This page lists the density, band gap, mean nearest-neighbour distance and effective hole mass of 12 crystals of space group I-4m2. I calculated all values with LAK in VASP 6.6.1.

| crystal | density (g/cm³) | band gap (eV) | mean nearest-neighbour distance (Å) | hole mass (mₑ) |
|---|---|---|---|---|
| NbVBi2O8 | 6.17 | 3.181 | 1.90 | 0.789 |
| Al5AsP4 | 2.60 | 2.266 | 2.39 | 0.408 |
| HfSi2GeO8 | 5.94 | 2.262 | 1.69 | 1.920 |
| NbGaO4 | 4.95 | 2.246 | 1.99 | 1.433 |
| Al5As2P3 | 2.87 | 2.200 | 2.41 | 0.375 |
| Al5As4P | 3.37 | 2.180 | 2.46 | 0.304 |
| Si2C3 | 3.23 | 1.973 | 1.82 | 0.568 |
| Ga2BP3 | 3.80 | 1.284 | 2.22 | 0.266 |
| Ga5As4P | 4.84 | 1.269 | 2.47 | 0.154 |
| In2BP3 | 4.37 | 0.864 | 2.34 | 0.230 |
| In5As4P | 5.13 | 0.436 | 2.66 | 0.082 |
| HfTiS4 | 4.29 | 0.339 | 2.45 | 0.976 |

Of all entries, In5As4P has the largest mean nearest-neighbour distance, at 2.66 Å, and HfSi2GeO8 has the smallest, at 1.69 Å. As a rule, the larger the mean nearest-neighbour distance, the smaller the effective hole mass, although the trend is not strict. One exception is HfTiS4: its mean nearest-neighbour distance is larger than that of Ga2BP3 (2.45 Å against 2.22 Å), yet its effective hole mass is larger (0.976 mₑ against 0.266 mₑ). NbGaO4 and Si2C3 likewise do not fit. Of the two, NbGaO4 has the larger mean nearest-neighbour distance, 1.99 Å as opposed to 1.82 Å, yet I get an effective hole mass of 1.433 mₑ for NbGaO4, which is larger than the 0.568 mₑ of Si2C3. Ga5As4P and HfTiS4 have nearly the same mean nearest-neighbour distance (2.47 Å and 2.45 Å), but clearly different effective hole masses (0.154 mₑ and 0.976 mₑ).